Mean nearest-neighbour distance, density of states near the Fermi level and net spin moment per atom of films that contain cobalt

The table below lists the mean nearest-neighbour distance, density of states near the Fermi level and net spin moment per atom of 8 films that contain cobalt, all calculated with PBEsol in VASP 6.6.1.

| crystal | crystal structure | film | mean nearest-neighbour distance (Å) | DOS within 0.2 eV of the Fermi level (states/eV per atom) | net moment per atom (μB) |
|---|---|---|---|---|---|
| CoPd(001) | – | 9 Å, Pd at the surface | 2.483 | 1.3 | 1.13 |
| Co4SiGe(010) | P2_1/m | 5.6 Å | 2.333 | 1.2 | 0.66 |
| Co3Cu2(001) | – | 9 Å, Cu at the surface | 2.444 | 1.0 | 0.95 |
| CoCu(100) | P4/nmm | 5.4 Å | 2.389 | 1.0 | 0.85 |
| BeCo(110) | CsCl type | 10.9 Å | 2.205 | 1.0 | 0.25 |
| ThCo2As2(100) | – | 8 Å, Co at the surface | 2.414 | 0.7 | 0.10 |
| MnCoP(010) | Pnma | 5.1 Å | 2.211 | 0.7 | 1.00 |
| GaFeCo2(110) | – | 8 Å, Ga at the surface | 2.377 | 0.6 | 1.27 |

If we compare the net spin moment per atom with the mean nearest-neighbour distance, no clear pattern emerges from these crystals.